Elastic constant C12 and density of crystals of space group P3m1 that contain germanium

Here we look at 12 crystals of space group P3m1 that contain germanium. For each one, the elastic constant C12 and density were computed with PET-OMat-S, using UPET, and the results are collected in the table.

| crystal | C12 (GPa) | density (g/cm³) |
|---|---|---|
| NiPtGe3 | 107.2 | 9.3 |
| SiGe2Sn3C2 | 49.2 | 5.6 |
| SiGe2Pb | 32.4 | 5.8 |
| Si2GeSn2Pb | 27.5 | 5.3 |
| V2GeSn | 103.7 | 6.3 |
| MgAl2GeC | 88.8 | 3.5 |
| Si2GeSnC2 | 62.5 | 4.8 |
| CdGeN2 | 74.5 | 6.3 |
| Ni7Si2Ge2 | 183.1 | 7.7 |
| Ta3GeSn2 | 91.0 | 10.1 |
| V3Pd3Pt2Ge2 | 121.2 | 9.7 |
| Pd2Ir2SiGe | 178.4 | 12.6 |

Sort the rows by density and the elastic constant C12 mostly climbs along with it, so a higher density usually means a higher elastic constant C12. SiGe2Pb and MgAl2GeC run against this tendency. SiGe2Pb has the higher density of the two (5.8 g/cm³ and 3.5 g/cm³), while its elastic constant C12 is lower (32.4 GPa and 88.8 GPa). The same kind of deviation appears for Ta3GeSn2 and Ni7Si2Ge2. Although Ta3GeSn2 has the higher density of the two (10.1 g/cm³ versus 7.7 g/cm³), its elastic constant C12 is lower: 91.0 GPa for Ta3GeSn2 and 183.1 GPa for Ni7Si2Ge2. A mean density of 4.6 g/cm³ for the 3 crystals that contain carbon stands against 8.1 g/cm³ for all the others. Of all the crystals listed, Pd2Ir2SiGe has the highest density and MgAl2GeC the lowest density, with 12.6 g/cm³ and 3.5 g/cm³. These calculations do not settle whether all of the crystals can be made. Some of them have so far only been studied on paper.